## Crystals that contain gallium compared by Young's modulus, maximum zone-centre phonon frequency without LO shift and density

Listed below are 9 crystals that contain gallium, each with its Young's modulus, maximum zone-centre phonon frequency without LO shift and density, all calculated with SevenNet-0 as implemented in SevenNet 0.13.0.

\begin{tabular}{lrrrr}
\hline
crystal & structure & Young's modulus (GPa) & max. phonon at Γ, no LO shift (cm⁻¹) & density (g/cm³) \\
\hline
GaRu3 & Cu3Au type & 51.09 & 188 & 11.092 \\
Ga2InSb3 & Imm2 & 36.93 & 176 & 5.332 \\
AlGaIn2Se6 & Cm & 38.82 & 276 & 5.248 \\
TiGaInAs3 & P3m1 & 38.32 & 250 & 4.943 \\
Zn2Al3GaO8 & R-3m & 215.59 & 710 & 4.848 \\
Ga4SbAsP2 & P-42m & 67.32 & 309 & 4.791 \\
Sc2Al3GaN6 & P4mm & 356.13 & 807 & 4.601 \\
Ga5SbP4 & I-4m2 & 66.45 & 322 & 4.443 \\
Na2AlGaO4 & Pc & 93.61 & 783 & 3.248 \\
\hline
\end{tabular}

At the extremes of the table are GaRu3, whose density of 11.092 g/cm³ is the highest density listed, and Na2AlGaO4, whose density of 3.248 g/cm³ is the lowest density. In general, the density decreases as the maximum zone-centre phonon frequency without LO shift increases, although the correspondence is not strict. One departure concerns GaRu3 and Ga2InSb3. With a maximum zone-centre phonon frequency without LO shift of 188 cm⁻¹, GaRu3 exceeds Ga2InSb3 (176 cm⁻¹), while its density, at 11.092 g/cm³, is higher than that of Ga2InSb3, at 5.332 g/cm³.